This table holds 17 chlorine-doped crystals. For each one it gives the distance to the site's neighbours and change in volume per atom, as calculated with PBEsol in VASP.

| crystal | crystal structure | defect | mean distance to neighbours (Å) | change in volume (%) |
|---|---|---|---|---|
| TaNbN | P31m | Cl-doped, cell of 27 atoms | 2.3160 | 3.45 |
| HfTi3O8 | C222 | Cl-doped, cell of 36 atoms | 2.4288 | 2.08 |
| Sn4P3 | R-3m | Cl-doped, cell of 28 atoms | 2.9630 | 2.27 |
| MgTe | wurtzite | Cl-doped, cell of 36 atoms | 2.6762 | -0.71 |
| HgTe | zinc blende | Cl-doped, cell of 32 atoms | 2.9598 | 0.24 |
| AlAgO2 | P6_3/mmc | Cl-doped, cell of 32 atoms | 2.3236 | 5.24 |
| ScInCu2O4 | P-3m1 | Cl-doped, cell of 32 atoms | 2.2200 | 2.99 |
| ReW2O9 | Cmmm | Cl-doped, cell of 24 atoms | 2.4764 | 2.69 |
| RuS2 | Pa-3 | Cl-doped, cell of 24 atoms | 2.4197 | 0.81 |
| Sn3TeSe2 | P-3m1 | Cl-doped, cell of 24 atoms | 3.1129 | 0.04 |
| Zn2CdO3 | P6_3mc | Cl-doped, cell of 36 atoms | 2.4499 | 3.31 |
| SnSiO4 | P2_1 | Cl-doped, cell of 24 atoms | 2.2301 | 4.98 |
| BN | zinc blende | Cl-doped, cell of 32 atoms | 1.9854 | 5.98 |
| MoB2 | P6/mmm | Cl-doped, cell of 24 atoms | 2.3752 | 9.47 |
| LiBr | rock salt | Cl-doped, cell of 32 atoms | 2.6150 | -1.12 |
| K2TaNbO6 | Amm2 | Cl-doped, cell of 30 atoms | 2.4624 | 3.47 |
| Cd2SeS | R-3m | Cl-doped, cell of 28 atoms | 2.8863 | 1.14 |

The distance to the site's neighbours and the change in volume per atom tend to move in opposite ways. A larger distance to the site's neighbours usually comes with a smaller change in volume per atom. Among the departures from this tendency is Cl-doped Sn4P3. Its distance to the site's neighbours of 2.9630 Å exceeds the 2.6150 Å of Cl-doped LiBr, whereas its change in volume per atom (2.27 %) is larger than the -1.12 % found for Cl-doped LiBr.